For 10 crystals of space group I4mm that contain carbon, the table gives the elastic constant C44, lattice parameter a, maximum zone-centre phonon frequency without LO shift and elastic constant C33 as calculated with PET-OMat-S in UPET.

| crystal | C44 (GPa) | a (Å) | max. phonon at Γ, no LO shift (cm⁻¹) | C33 (GPa) |
|---|---|---|---|---|
| HfTaWC3 | 139.3 | 3.1833 | 656.7 | 617.0 |
| TaNbWC3 | 130.9 | 3.1477 | 641.6 | 565.8 |
| Ti2TaC2N | 150.6 | 3.0929 | 657.2 | 540.4 |
| Ti2NbC2N | 142.7 | 3.0983 | 642.8 | 519.2 |
| TiNb2CN2 | 113.8 | 3.1155 | 605.7 | 514.5 |
| Ti2VC2N | 159.8 | 3.0026 | 656.4 | 509.8 |
| ZrHf2CN2 | 132.6 | 3.2463 | 568.1 | 488.8 |
| Ti2CrC2N | 132.5 | 2.9908 | 644.8 | 476.1 |
| ZrTi2CN2 | 144.7 | 3.1166 | 643.3 | 436.4 |
| SrCo2SeC | 49.7 | 3.6050 | 460.8 | 147.6 |

Of the crystals in the table, Ti2VC2N has the highest elastic constant C44, 159.8 GPa, and SrCo2SeC the lowest elastic constant C44, 49.7 GPa. As a tendency, the maximum zone-centre phonon frequency without LO shift is higher in those crystals whose elastic constant C44 is higher. Ti2NbC2N and Ti2CrC2N depart from this pattern. The elastic constant C44 is higher for Ti2NbC2N (142.7 GPa) than for Ti2CrC2N (132.5 GPa), yet the maximum zone-centre phonon frequency without LO shift of Ti2NbC2N, at 642.8 cm⁻¹, is lower than the 644.8 cm⁻¹ found for Ti2CrC2N. Averaged over the 7 crystals that contain nitrogen, the elastic constant C44 is 139.5 GPa. Over the remaining crystals it is 106.6 GPa.